Calculated volume per atom, c-axis product of resistivity and mean free path and density of states near the Fermi level for crystals that contain silver

Below are the volume per atom, c-axis product of resistivity and mean free path and density of states near the Fermi level of 13 crystals that contain silver. The calculations used r2SCAN as implemented in the unnamed code. Mean atomic masses need no calculation of the kind above. They are read off the chemical formula.

```
crystal   structure  volume per atom (Å³)  c-axis product of resistivity and mean free path (×10⁻¹⁶ Ω m²)  mean atomic mass (u)  DOS within 0.2 eV of the Fermi level (states/eV per atom)
Al4Ag          I4/m                16.373                                                             6.4                  43.2                                                       0.33
AgRu           R-3m                15.195                                                             6.5                 104.5                                                       1.30
AgAu2Sn       P-6m2                21.714                                                             8.8                 155.1                                                       0.45
AlCu2Ag        P4mm                13.654                                                             8.9                  65.5                                                       0.25
LiAgGe     P6_3/mmc                16.811                                                             9.0                  62.5                                                       0.30
In2Cu3Ag       P3m1                16.564                                                             9.6                  88.0                                                       0.31
Al2Cu3Ag       P3m1                13.752                                                             9.8                  58.7                                                       0.29
Ag2H      CdI2 type                12.562                                                            12.7                  72.2                                                       0.12
Ag2Sn          R-3m                20.198                                                            13.2                 111.5                                                       0.28
TiAl2Ag        P3m1                16.425                                                            14.8                  52.4                                                       0.89
AgPt         P4/nmm                16.122                                                            16.4                 151.5                                                       0.77
Al3NiAg2     P4/mmm                14.629                                                            19.2                  59.2                                                       0.20
TiIn2Ag        P3m1                20.808                                                            68.6                  96.3                                                       0.68
```

No clear trend links the density of states near the Fermi level to the c-axis product of resistivity and mean free path across these crystals. The c-axis product of resistivity and mean free path is largest for TiIn2Ag, at 68.6 ×10⁻¹⁶ Ω m², and smallest for Al4Ag, at 6.4 ×10⁻¹⁶ Ω m².